# Crystals with the Heusler structure: Fermi velocity and lattice parameter a

The table lists Fermi velocity and lattice parameter a for 11 crystals with the Heusler structure, calculated with PBE in VASP.

```
crystal  mean Fermi velocity (×10⁵ m/s)  a (Å)
Li2MgPb                           8.463   6.82
MnAlPt2                           6.486   6.20
MnAlGa2                           6.291   6.41
MnPd2Sb                           5.556   6.47
Ta2OsMo                           5.212   6.41
TaNbTc2                           5.111   6.37
Li2LuIn                           3.996   6.77
TiZn2Pd                           3.059   6.18
TiZn2Ni                           2.795   6.01
TiZn2Pt                           2.084   6.18
VNi2Sb                            2.019   6.07
```

Crystals with a higher Fermi velocity tend to have a larger lattice parameter a as well, though not in every case. A departure from this pattern is seen for MnAlPt2 and Li2LuIn. Their Fermi velocities are 6.486 ×10⁵ m/s and 3.996 ×10⁵ m/s, so MnAlPt2 has the higher Fermi velocity, but the lattice parameters a are 6.20 Å and 6.77 Å, so the lattice parameter a of MnAlPt2 is smaller. In lattice parameter a, the table spans from TiZn2Ni, at 6.01 Å, up to Li2MgPb, at 6.82 Å.